Volume per atom and band gap of crystals that contain barium

The table lists volume per atom and band gap for 8 crystals that contain barium, calculated with PBEsol in Quantum ESPRESSO.

```json
[
  {"crystal": "Ba3Al2Sn2", "structure": "Immm", "volume per atom (Å³)": 34.61, "band gap (eV)": 0.0},
  {"crystal": "Ba3GeSe4", "structure": "Pm-3m", "volume per atom (Å³)": 32.59, "band gap (eV)": 0.9},
  {"crystal": "Ba3GaN3", "structure": "P6_3/m", "volume per atom (Å³)": 22.28, "band gap (eV)": 0.4},
  {"crystal": "Ba2BeN2", "structure": "I4/mmm", "volume per atom (Å³)": 19.98, "band gap (eV)": 0.7},
  {"crystal": "Ba2PdO3", "structure": "Immm", "volume per atom (Å³)": 17.20, "band gap (eV)": 0.0},
  {"crystal": "Ba3SrTaNbO9", "structure": "P3m1", "volume per atom (Å³)": 15.36, "band gap (eV)": 3.2},
  {"crystal": "Ba2RuO4", "structure": "I4/mmm", "volume per atom (Å³)": 14.84, "band gap (eV)": 0.0},
  {"crystal": "Ba2Zr3NbPb2O12", "structure": "I4mm", "volume per atom (Å³)": 14.17, "band gap (eV)": 0.0}
]
```

No clear link between band gap and volume per atom appears in these data.